Crystals that contain lanthanum: density of states near the Fermi level and maximum atomic spin moment

The density of states near the Fermi level and maximum atomic spin moment of 9 crystals that contain lanthanum were computed at the PBEsol level with the unnamed code. The table below collects the results.

| crystal | DOS within 0.2 eV of the Fermi level (states/eV per atom) | max. spin moment of an atom (μB) |
|---|---|---|
| LaTiPt2 (Heusler) | 1.31 | 0.81 |
| LaDyNi2C4 (Amm2) | 1.00 | 4.70 |
| La2Co3 (Cmce) | 0.90 | 0.78 |
| LaFe2BiO6 (R32) | 0.57 | 2.38 |
| LaCoSi (P4/nmm) | 0.51 | 0.36 |
| La2ScFeO6 (P4/mmm) | 0.39 | 1.90 |
| LaFe2PbO6 (R32) | 0.36 | 2.52 |
| SrLaFe2O6 (R32) | 0.34 | 2.51 |
| La2NiSiO6 (P4/mmm) | 0.16 | 0.38 |

The calculated maximum atomic spin moment was largest for LaDyNi2C4 (4.70 μB) and smallest for LaCoSi (0.36 μB). The density of states near the Fermi level showed no clear dependence on maximum atomic spin moment across the table.